**A table of formation energy and mean nearest-neighbour distance for crystals that contain copper**

This table covers 15 crystals that contain copper. For each, it gives the formation energy and mean nearest-neighbour distance, calculated with r2SCAN in VASP.

| crystal | formation energy (eV/atom) | mean nearest-neighbour distance (Å) |
|---|---|---|
| Cu3Sn2Bi3 (P4mm) | 0.3082 | 2.94 |
| BeCu2S2 (I4/mmm) | 0.2392 | 2.48 |
| In5Cu6Ag (P3m1) | 0.2060 | 2.62 |
| Cd2Cu2AsP (P-6m2) | 0.0211 | 2.54 |
| NiCu9 (P-6m2) | 0.0128 | 2.51 |
| CuSe (rock salt) | −0.1193 | 2.55 |
| CdCu2SiTe4 (Aem2) | −0.2111 | 2.59 |
| Mg3Cu3As4 (P-43m) | −0.2323 | 2.50 |
| GaCuHg2Se3S (Cc) | −0.4055 | 2.42 |
| Cu2HgI4 (P-42m) | −0.4122 | 2.65 |
| Cu2ZnSnS4 (Aem2) | −0.4986 | 2.30 |
| CdCu2SnO4 (I4mm) | −0.8584 | 2.05 |
| Ba2NiCu2Se2O2 (I4/mmm) | −1.4890 | 2.37 |
| LiCu2F6 (P321) | −2.0485 | 1.87 |
| Ba2CuO3 (Immm) | −2.2243 | 2.20 |

The mean nearest-neighbour distance largely follows the formation energy. Crystals with a higher formation energy mostly show a larger mean nearest-neighbour distance. BeCu2S2 and Cu2HgI4 go against this trend. The formation energy of BeCu2S2 is higher (0.2392 eV/atom against −0.4122 eV/atom). Yet its mean nearest-neighbour distance is smaller: 2.48 Å against 2.65 Å. For mean nearest-neighbour distance, Cu3Sn2Bi3 stands at the top with 2.94 Å. LiCu2F6 stands at the bottom with 1.87 Å.